We look at 16 crystals that contain silicon in this table. The density of states near the Fermi level and Fermi velocity were calculated with WC, using FLEUR. Before these calculations, the structures had been relaxed with PBEsol. Unlike the other columns, the mean atomic mass depends only on the formula.

| crystal | DOS within 0.2 eV of the Fermi level (states/eV per atom) | mean atomic mass (u) | mean Fermi velocity (×10⁵ m/s) |
|---|---|---|---|
| VNiSi (half-Heusler) | 1.3 | 45.9 | 1.44 |
| HfCrSiC (R3m) | 0.6 | 67.6 | 2.34 |
| TaSiGe2 (R3m) | 0.7 | 88.6 | 2.90 |
| HfMoSiN (R3m) | 0.7 | 79.1 | 3.11 |
| CoNiSiGe (Pmm2) | 0.5 | 54.6 | 3.13 |
| TiTaSi (P3m1) | 0.9 | 85.6 | 3.16 |
| IrSi (CsCl type) | 1.1 | 110.2 | 3.34 |
| HfMoSi (P3m1) | 0.5 | 100.8 | 4.15 |
| MnCdCoSi (P4mm) | 0.4 | 63.6 | 4.22 |
| TiNbSi2 (Cmmm) | 0.5 | 49.2 | 4.25 |
| HfTiSiN (R3m) | 0.5 | 67.1 | 4.68 |
| NiPtSi2 (P4mm) | 0.2 | 77.5 | 5.77 |
| Ir2SiGe (P4/mmm) | 0.5 | 121.3 | 5.97 |
| SiGeSn2 (Cm) | 0.4 | 84.5 | 9.31 |
| LiCu2Si (Heusler) | 0.2 | 40.5 | 10.68 |
| SiSb (WC type) | 0.5 | 74.9 | 12.79 |

In most cases a higher Fermi velocity goes with a lower density of states near the Fermi level. Take IrSi and HfCrSiC. The Fermi velocity of IrSi is higher, 3.34 ×10⁵ m/s against 2.34 ×10⁵ m/s. But its density of states near the Fermi level is higher, 1.1 states/eV per atom against 0.6 states/eV per atom. SiSb has the highest Fermi velocity in the table, at 12.79 ×10⁵ m/s. VNiSi has the lowest Fermi velocity, at 1.44 ×10⁵ m/s.